### Calculated distance to the site's neighbours and change in volume per atom for point defects in crystals that contain lead

The table below lists the distance to the site's neighbours and change in volume per atom of 10 point defects in crystals that contain lead, calculated with r2SCAN in VASP.

```
crystal     crystal structure                      defect  mean distance to neighbours (Å)  change in volume (%)
PbClF                  P4/nmm   I-doped, cell of 24 atoms                             3.45                  4.17
Na2CdPb                 F-43m  Ga-doped, cell of 32 atoms                             3.16                 -0.42
Sn4PbSe5               I4/mmm                      20% Cl                             3.11                  1.72
Pb4Se3S                P4/mmm                    6.25% Au                             2.99                 -1.01
Sn2Pb3Se4S                 Cm                    16.7% In                             2.99                 -2.19
PbTe                rock salt  Ir-doped, cell of 32 atoms                             2.77                 -2.33
PbGeO3       cubic perovskite                      25% Ga                             2.64                  1.36
PbF2                 fluorite  Ba-doped, cell of 24 atoms                             2.64                  1.68
NbPbS2               P6_3/mmc                      25% Se                             2.59                  2.89
Si2PbC3                P6_3mc   B-doped, cell of 36 atoms                             1.93                  0.57
```

I-doped PbClF has the largest change in volume per atom in the table, at 4.17 %, whereas the smallest change in volume per atom belongs to Ir-doped PbTe, at -2.33 %. For this set of crystals, the change in volume per atom neither rises nor falls consistently with the distance to the site's neighbours.